The table below lists the density of states near the Fermi level and distance to the site's neighbours of 7 point defects in crystals that contain silicon. All values were calculated with PBEsol in VASP.

```
crystal,crystal structure,defect,DOS within 0.4 eV of the Fermi level (states/eV per atom),mean distance to neighbours (Å)
TaSiC2,P3m1,8.33% In,0.24,2.2120
LaCuSi,P6_3/mmc,"Sn-doped, cell of 24 atoms",0.61,2.5824
SrAuSi3,I4mm,"In-doped, cell of 25 atoms",0.26,2.6713
NbPt4MoSi6,Pm,"Pd-doped, cell of 24 atoms",0.23,2.4722
ZrCoNiSi2,I-4m2,"Hf-doped, cell of 25 atoms",0.65,2.9513
NiSi,Pmmn,12.5% Al,0.22,2.4107
Cr3Si,Pm-3n,"V-doped, cell of 32 atoms",0.67,2.6055
```

In most cases, a larger distance to the site's neighbours goes together with a higher density of states near the Fermi level. Compare In-doped SrAuSi3 and Sn-doped LaCuSi: the distance to the site's neighbours is larger for In-doped SrAuSi3 (2.6713 Å as opposed to 2.5824 Å), yet the density of states near the Fermi level of In-doped SrAuSi3 is lower, at 0.26 states/eV per atom against 0.61 states/eV per atom. The distance to the site's neighbours ranges from 2.2120 Å for TaSiC2 with 8.33% In to 2.9513 Å for Hf-doped ZrCoNiSi2.